Memo on maximum atomic spin moment and volume per atom of crystals of space group P6/mmm

The table below lists the maximum atomic spin moment and volume per atom of 13 crystals of space group P6/mmm, which I calculated with PBE in VASP. Mean atomic masses are taken from the formulas, not from the calculations.

```
crystal,max. spin moment of an atom (μB),mean atomic mass (u),volume per atom (Å³)
NdPt5,3.0,186.61,18.8
LuRu5,0.3,113.39,16.7
LuCo6Sn6,0.0,95.45,16.4
MgMn6Sn6,2.5,82.01,17.7
BaZrNi10,0.4,67.96,14.0
Lu3Cr13B2,0.0,67.92,13.6
Lu3Co11B4,1.6,67.58,11.5
YCr2Ga3,2.8,67.01,17.9
LaNi4C,0.0,64.28,12.9
CaMn2Zn3,3.4,57.68,17.9
BaMn6Al3Ni2,3.5,55.44,17.1
EuAl9Co2,6.6,42.72,17.4
Ca2FeSi3,2.7,36.71,26.0
```

In general, a larger maximum atomic spin moment goes with a larger volume per atom in this set, with some exceptions. Not every crystal fits. Compared with Ca2FeSi3, EuAl9Co2 has a larger maximum atomic spin moment (6.6 μB versus 2.7 μB) but a smaller volume per atom (17.4 Å³ versus 26.0 Å³). Ca2FeSi3 has the largest volume per atom in the table, at 26.0 Å³, and Lu3Co11B4 the smallest volume per atom, at 11.5 Å³. Crystals that contain lutetium (4 of them) average 14.5 Å³ in volume per atom, while the remaining ones average 17.7 Å³.